My calculations with r2SCAN+rVV10 in VASP gave the density of states near the Fermi level and volume per atom of the 19 crystals of three elements shown in the table. Unlike the other columns, the mean atomic mass comes from the formula and not from the calculations.

| crystal | structure | mean atomic mass (u) | DOS within 0.2 eV of the Fermi level (states/eV per atom) | volume per atom (Å³) |
|---|---|---|---|---|
| ZrVN2 | P-6m2 | 42.55 | 0.48 | 10.23 |
| Co2NiS4 | C2/m | 43.54 | 0.48 | 13.86 |
| NaMg2As2 | R-3m | 44.29 | 0.30 | 23.01 |
| NaAl2As2 | R-3m | 45.36 | 0.17 | 22.02 |
| LiInO | P4/mmm | 45.92 | 0.12 | 13.15 |
| Sr2RuO4 | I4/mmm | 48.62 | 0.49 | 13.53 |
| TaV3N4 | R-3m | 48.73 | 0.73 | 9.19 |
| Zr2TiSi2 | P4/mbm | 57.30 | 0.91 | 17.60 |
| CaIn2C2 | P2/m | 58.75 | 0.26 | 17.98 |
| TiCo2Ge | Heusler | 59.59 | 0.21 | 12.17 |
| Nb4WC5 | R-3m | 61.55 | 0.39 | 11.17 |
| TaMo3N4 | R-3m | 65.60 | 0.62 | 10.26 |
| CdSnO2 | P-6m2 | 65.78 | 0.21 | 16.89 |
| HfTi2Si2 | I4/mmm | 66.08 | 0.61 | 16.32 |
| LiPd2Ge | Heusler | 73.10 | 0.42 | 13.59 |
| AlCuAg2 | I-4m2 | 76.57 | 0.30 | 14.95 |
| LaFeGe3 | I4mm | 82.53 | 0.47 | 18.63 |
| InNiSn | half-Heusler | 97.41 | 0.33 | 19.35 |
| ScHfSn | P4/nmm | 114.05 | 0.56 | 23.11 |

As far as this table shows, the volume per atom does not follow the density of states near the Fermi level in any obvious way.